**Calculated maximum atomic spin moments for crystals of space group R-3m**

We calculated the maximum atomic spin moments of 15 crystals of space group R-3m with PBEsol, using GPAW. The results are shown in the table below. The mean atomic mass is not a result of the calculations. It follows directly from the chemical formula.

```
crystal	mean atomic mass (u)	max. spin moment of an atom (μB)
FeW3	152	2.14
CoAgW4	150	0.30
Co3Sn2Se2	82	0.30
Fe3Sn2	81	2.03
MnPd	81	3.55
Mn2TeSe	79	3.88
MnMo	75	0.52
CrIn2FeCu4	74	3.05
Co3GeSnS2	62	0.17
Ba3Mn2S8	60	1.68
CsMnCl3	59	4.32
Co3Ge2S2	55	0.15
HfVO4	49	1.05
FeS	44	2.63
K4CuP2	40	0.15
```

The mean atomic mass and the maximum atomic spin moment show no clear connection in these results. We can split the table into two groups. The 4 crystals that contain cobalt have an average maximum atomic spin moment of 0.23 μB, and the other crystals average 2.27 μB. It is instructive to compare MnMo with CrIn2FeCu4. Their mean atomic mass is almost the same (75 u and 74 u), yet the maximum atomic spin moment is 0.52 μB for MnMo and 3.05 μB for CrIn2FeCu4.